The following table reports calculated formation energy and Debye temperature for 14 crystals that contain nitrogen, obtained with PET-MAD-S 1.6 in UPET 0.3.1.

```
crystal            formation energy (eV/atom)  elastic Debye temperature (K)
Hf2SnN4 (Imma)                         -1.199                            437
Ti3MoN2 (Imm2)                         -1.250                            595
YSc4InN6 (Cmmm)                        -1.765                            724
Sc4AlGa2BN8 (P1)                       -1.290                            666
WMoSiN (Pmm2)                          -0.125                            478
Ta2Nb2P3N (C2)                         -0.912                            503
Sc3ZrN4 (Pm-3m)                        -2.201                            848
ScInN2 (P2/m)                          -1.068                            612
Ge3Sn3N8 (C2)                           0.067                            470
Zr2TaC2N (I4/mmm)                      -1.145                            581
Al2InSbN4 (Pm)                         -0.560                            365
ZrHfN2 (P3m1)                          -1.950                            586
GaInAsN (Pm)                           -0.112                            321
YAl3Ga2N6 (Cm)                         -1.252                            624
```

The Debye temperature and the formation energy are inversely correlated: where the Debye temperature is higher, the formation energy is usually lower. For Ta2Nb2P3N and Hf2SnN4 the trend is reversed: Ta2Nb2P3N has the higher Debye temperature of the two (503 K against 437 K), while its formation energy is higher (-0.912 eV/atom against -1.199 eV/atom). Averaged over the 3 crystals that contain zirconium, the formation energy is -1.765 eV/atom, against -0.861 eV/atom for the others. The highest formation energy in the table belongs to Ge3Sn3N8 (0.067 eV/atom) and the lowest formation energy to Sc3ZrN4 (-2.201 eV/atom).